### Silicon-doped crystals: calculated substitution energy and distance to the site's neighbours

For 13 silicon-doped crystals, we calculated the substitution energy and distance to the site's neighbours with PET-OMAD-S, using UPET, and collect the results in the following table.

```
crystal   crystal structure                                                             defect  substitution energy (eV)  mean distance to neighbours (Å)
Ag                      hcp                                         Si-doped, cell of 36 atoms                      0.50                             2.84
Al4W                     Cm                                         Si-doped, cell of 30 atoms                     -0.13                             2.75
Pt                      fcc                                         Si-doped, cell of 27 atoms                     -1.49                             2.72
Cr2AlC             P6_3/mmc                                         Si-doped, cell of 32 atoms                     -0.12                             2.70
Rh                      fcc                                         Si-doped, cell of 27 atoms                     -1.53                             2.64
Ti4As3                I-43d                                         Si-doped, cell of 28 atoms                      0.40                             2.60
LuNiBi                I-4m2  Si-doped, −1% biaxial strain in the (001) plane, cell of 24 atoms                     -0.12                             2.59
GaInSbAs               P3m1                                         Si-doped, cell of 36 atoms                      0.77                             2.49
ScNi2Sb             Heusler                                         Si-doped, cell of 32 atoms                     -0.64                             2.46
CdPt5As              P4/mmm                                         Si-doped, cell of 28 atoms                     -1.46                             2.45
Al5GaAs6               Pmm2                                         Si-doped, cell of 24 atoms                      1.54                             2.41
SnO2               P4_2/mnm                                         Si-doped, cell of 24 atoms                     -2.01                             1.85
Al2O3                  C2/m                                         Si-doped, cell of 30 atoms                      2.51                             1.83
```

We find no clear connection between the substitution energy and the distance to the site's neighbours for these crystals. The largest distance to the site's neighbours in the table belongs to Si-doped Ag, with 2.84 Å, and the smallest distance to the site's neighbours to Si-doped Al2O3, with 1.83 Å.

Defect energies are for neutral defects, with atoms exchanged with the pure elements.